### Calculated mean nearest-neighbour distance, formation energy and band gap for crystals of four elements

The values in the following table are the mean nearest-neighbour distance, formation energy and band gap of 15 crystals of four elements. I obtained them from PBEsol calculations carried out in VASP 6.6.1. The mean atomic mass in the table is not a result of the calculations. It follows directly from the formula.

```json
[
  {"crystal": "Si3Sn2Pb2C3", "structure": "R3m", "mean nearest-neighbour distance (Å)": 2.271, "mean atomic mass (u)": 77.2, "formation energy (eV/atom)": 0.3450, "band gap (eV)": 0.0},
  {"crystal": "Zn3AlAs2P", "structure": "P-6m2", "mean nearest-neighbour distance (Å)": 2.439, "mean atomic mass (u)": 57.7, "formation energy (eV/atom)": -0.0151, "band gap (eV)": 0.0},
  {"crystal": "ZnSiSbAs", "structure": "Pc", "mean nearest-neighbour distance (Å)": 2.442, "mean atomic mass (u)": 72.5, "formation energy (eV/atom)": -0.0319, "band gap (eV)": 0.5},
  {"crystal": "Ga4In3As5P2", "structure": "R3m", "mean nearest-neighbour distance (Å)": 2.460, "mean atomic mass (u)": 75.7, "formation energy (eV/atom)": -0.2471, "band gap (eV)": 0.0},
  {"crystal": "Hf4Ni4SiPb3", "structure": "P-43m", "mean nearest-neighbour distance (Å)": 2.566, "mean atomic mass (u)": 133.2, "formation energy (eV/atom)": -0.4635, "band gap (eV)": 0.3},
  {"crystal": "Be3PbSe2S2", "structure": "R3m", "mean nearest-neighbour distance (Å)": 2.243, "mean atomic mass (u)": 57.0, "formation energy (eV/atom)": -0.6782, "band gap (eV)": 0.0},
  {"crystal": "MgPb2SeS2", "structure": "Imm2", "mean nearest-neighbour distance (Å)": 2.749, "mean atomic mass (u)": 97.0, "formation energy (eV/atom)": -0.7755, "band gap (eV)": 0.6},
  {"crystal": "Mg3Zn3Se2S4", "structure": "R3", "mean nearest-neighbour distance (Å)": 2.374, "mean atomic mass (u)": 46.3, "formation energy (eV/atom)": -1.0529, "band gap (eV)": 2.1},
  {"crystal": "MgZn2HgO4", "structure": "Ima2", "mean nearest-neighbour distance (Å)": 1.987, "mean atomic mass (u)": 52.5, "formation energy (eV/atom)": -1.4234, "band gap (eV)": 0.2},
  {"crystal": "ZrHfNb2N4", "structure": "Pmm2", "mean nearest-neighbour distance (Å)": 2.207, "mean atomic mass (u)": 63.9, "formation energy (eV/atom)": -1.6218, "band gap (eV)": 0.0},
  {"crystal": "Rb2AgPdF6", "structure": "I4/mmm", "mean nearest-neighbour distance (Å)": 2.274, "mean atomic mass (u)": 49.9, "formation energy (eV/atom)": -1.9037, "band gap (eV)": 0.0},
  {"crystal": "LaGa2BiO6", "structure": "P-3m1", "mean nearest-neighbour distance (Å)": 2.012, "mean atomic mass (u)": 58.3, "formation energy (eV/atom)": -2.1027, "band gap (eV)": 2.2},
  {"crystal": "HfSiGe2O8", "structure": "P3", "mean nearest-neighbour distance (Å)": 1.705, "mean atomic mass (u)": 40.0, "formation energy (eV/atom)": -2.3593, "band gap (eV)": 4.3},
  {"crystal": "Ba3Hf2SnO9", "structure": "P4/mmm", "mean nearest-neighbour distance (Å)": 2.236, "mean atomic mass (u)": 68.8, "formation energy (eV/atom)": -3.1352, "band gap (eV)": 2.7},
  {"crystal": "YTi2NbO8", "structure": "I-4", "mean nearest-neighbour distance (Å)": 1.894, "mean atomic mass (u)": 33.8, "formation energy (eV/atom)": -3.1438, "band gap (eV)": 2.4}
]
```

I see a general tendency for the formation energy to be lower in crystals whose band gap is larger. The formation energy of ZnSiSbAs is higher than that of ZrHfNb2N4 (−0.0319 eV/atom against −1.6218 eV/atom), even though ZnSiSbAs has the larger band gap (0.5 eV against 0.0 eV). I compared the 5 crystals that contain oxygen with the remainder. Their mean band gap is 2.4 eV, that of the others 0.3 eV.

As a rule, PBEsol underestimates band gaps compared with measurements.